## Crystals that contain antimony: calculated density, volume per atom and minimum direct gap

For 13 crystals that contain antimony, the table shows the density, volume per atom and minimum direct gap. These were obtained from PBEsol calculations in VASP 6.6.1. The column with the mean atomic mass is not a computed result. It is derived from the formula.

| crystal | structure | density (g/cm³) | volume per atom (Å³) | mean atomic mass (u) | minimum direct gap (eV) |
|---|---|---|---|---|---|
| YNiSb | half-Heusler | 7.26 | 20.546 | 89.79 | 1.27 |
| Pb2SbI | P3m1 | 6.97 | 39.510 | 165.76 | 0.61 |
| NaSbN2 | R-3m | 5.70 | 12.575 | 43.19 | 1.97 |
| B3Sb2P | P3m1 | 5.38 | 15.775 | 51.15 | 0.94 |
| Al2InSbN4 | Pm | 5.34 | 13.482 | 43.32 | 1.30 |
| AlGa4Sb5 | I-4m2 | 5.28 | 28.740 | 91.47 | 0.22 |
| AlGa3Sb4 | P-4m2 | 5.22 | 28.766 | 90.40 | 0.28 |
| Al4Bi2SbAs | P-42m | 5.21 | 28.800 | 90.32 | 0.30 |
| Al2Ga3Sb3As2 | Imm2 | 4.91 | 26.346 | 77.83 | 0.25 |
| Al5Sb4As | R3m | 4.13 | 28.025 | 69.69 | 0.39 |
| MgSiSb2 | Pna2_1 | 4.08 | 30.085 | 73.98 | 0.95 |
| Ca3SbAs | Pm-3m | 3.30 | 31.911 | 63.38 | 0.42 |
| Al4SbAsP2 | P-42m | 3.29 | 23.092 | 45.82 | 0.45 |

Crystals with a higher mean atomic mass mostly have a larger volume per atom as well. There are exceptions. Compare YNiSb with Ca3SbAs. The mean atomic mass is higher for YNiSb (89.79 u) than for Ca3SbAs (63.38 u). Still, the volume per atom of YNiSb is smaller, at 20.546 Å³ against 31.911 Å³. AlGa4Sb5 and MgSiSb2 also depart from the trend. With 91.47 u, AlGa4Sb5 has a higher mean atomic mass than MgSiSb2, which has 73.98 u. The volume per atom of AlGa4Sb5 (28.740 Å³) is still smaller than the volume per atom of MgSiSb2 (30.085 Å³). The volume per atom of Pb2SbI is 39.510 Å³, the largest in the table. The volume per atom of NaSbN2 is 12.575 Å³, the smallest.